Bulk modulus and transverse speed of sound of crystals of four elements

What we had here were 10 crystals of four elements, and for each of them we calculated the bulk modulus and transverse speed of sound with PET-OMat-S, using UPET 0.3.1.

```
crystal              bulk modulus (GPa)  transverse speed of sound (km/s)
Fe8Co4NiPd3 (Pmm2)                105.6                              1.86
CoNiPd2Pt2 (P4mm)                 182.1                              2.30
MgCd3Co2O6 (P31m)                 103.2                              2.20
ZrTi2Mo2N5 (C2/m)                 263.3                              3.56
Cd5Te3SeS (Pm)                     38.6                              1.62
Ta2NbWO8 (C2/m)                   198.5                              2.98
GaIn2Sb2As (Imm2)                  42.2                              2.06
Na4Li8Hg3Pb (Pm-3m)                20.2                              1.33
AgIrWMo (Pmm2)                    243.9                              2.55
TiVW2N2 (C222_1)                  212.3                              2.58
```

There was a rough trend: a higher transverse speed of sound tended to come with a higher bulk modulus. An exception we marked was Ta2NbWO8. Its transverse speed of sound of 2.98 km/s was higher than the 2.55 km/s of AgIrWMo, but its bulk modulus of 198.5 GPa came out lower than the 243.9 GPa of AgIrWMo. We grouped together the 3 crystals that contain tungsten. Their bulk modulus averaged 218.2 GPa, while the other crystals averaged 107.9 GPa. ZrTi2Mo2N5 stood out with the highest bulk modulus of the set, 263.3 GPa, and Na4Li8Hg3Pb with the lowest bulk modulus, 20.2 GPa.